## Comparing crystals of four elements by volume per atom, density and formation energy

None of the numbers below were measured. The volume per atom, density and formation energy of these 10 crystals of four elements were calculated with PBE in CP2K. The mean atomic mass is simply worked out from the formula, not calculated like the other properties.

```
crystal            volume per atom (Å³)  mean atomic mass (u)  density (g/cm³)  formation energy (eV/atom)
In5Ag4Au2Sn (Cm)                   22.2                   127            9.465                      −0.022
ZrNiSi2Ge2 (C2)                    16.2                    59            5.997                      −0.081
Cd5HgTe3S3 (P3m1)                  31.6                   103            5.439                      −0.438
Sr3CaAs2H2 (Fmmm)                  26.0                    57            3.636                      −0.856
Lu2YBiO6 (P4/mmm)                  15.0                    74            8.259                      −2.314
ZrHfPb2O6 (R3m)                    14.8                    78            8.745                      −2.555
Zr2SiGeO8 (C2)                     24.8                    34            2.290                      −2.649
SrHfAl2O6 (R32)                    10.5                    42            6.571                      −3.002
La2LuAlO6 (R3)                     14.3                    58            6.698                      −3.152
La2LuYO6 (Pm)                      15.1                    64            7.017                      −3.391
```

Here density and mean atomic mass go hand in hand. Where the density is higher, the mean atomic mass is usually higher too. La2LuAlO6 and Cd5HgTe3S3 go against this trend. La2LuAlO6 has the higher density (6.698 g/cm³ against 5.439 g/cm³), yet its mean atomic mass is lower, at 58 u against 103 u. Cd5HgTe3S3 is the less dense of the two even though its atoms are heavier. The reason is that they take up more room: 31.6 Å³ per atom against 14.3 Å³ for La2LuAlO6. Density is mean atomic mass divided by volume per atom, so the extra volume more than cancels the extra mass. Of all the crystals here, In5Ag4Au2Sn has the highest density (9.465 g/cm³) and Zr2SiGeO8 the lowest (2.290 g/cm³). Keep in mind that some of these crystals exist only on paper, and calculations like these cannot show whether all of them can be made.